For 12 crystals of space group I4/mmm we calculated the mean nearest-neighbour distance, density and formation energy with r2SCAN in VASP, and the results are in the table below. Keep in mind that the mean atomic mass is worked out from the formula alone. Not every crystal in this list is necessarily one that can be made, since calculations of this kind don't show that, and some exist only on paper.

```
crystal     mean nearest-neighbour distance (Å)  density (g/cm³)  formation energy (eV/atom)  mean atomic mass (u)
Mg6ZnO7                                   2.095            4.115                     -2.8292                 23.09
ZrTi2CN2                                  2.118            5.821                     -1.5867                 37.83
BaSrNbAlO6                                2.112            5.877                     -3.2502                 44.08
Al3Mo2                                    2.632            5.939                     -0.1196                 54.57
ZnCdSn6Te8                                3.046            6.466                     -0.2568                119.43
TiGa5Fe2                                  2.630            7.462                     -0.2240                 63.52
ZnPb2TeSe2                                2.818            7.664                     -0.4930                127.55
Zr2HfO6                                   2.193            7.752                     -3.7791                 50.77
Ga4Pt                                     2.545            8.616                     -0.3177                 94.79
MoGe2                                     2.665            8.873                     -0.1030                 80.40
Hf2Pd                                     2.869           13.385                     -0.5342                154.47
Ta4CN2                                    2.158           15.093                     -0.9208                109.12
```

On the whole, the mean atomic mass and the density go up together: a higher mean atomic mass tends to come with a higher density. The trend breaks for ZnCdSn6Te8 and Zr2HfO6. ZnCdSn6Te8 has a mean atomic mass of 119.43 u and Zr2HfO6 one of 50.77 u, yet the density is 6.466 g/cm³ for ZnCdSn6Te8 and 7.752 g/cm³ for Zr2HfO6, so lower for ZnCdSn6Te8. With a volume per atom of 30.670 Å³ against 10.875 Å³ for Zr2HfO6, the atoms of ZnCdSn6Te8 are spread out enough to make it the less dense of the two, despite their higher mass. ZnPb2TeSe2 and MoGe2 are a further case. With a mean atomic mass of 127.55 u against 80.40 u, ZnPb2TeSe2 has the higher mean atomic mass, and still its density is lower: 7.664 g/cm³ for ZnPb2TeSe2, 8.873 g/cm³ for MoGe2. ZnPb2TeSe2 is the less dense of the two even though its atoms are heavier. The reason is that they take up more room, with a volume per atom of 27.637 Å³ against 15.048 Å³ for MoGe2.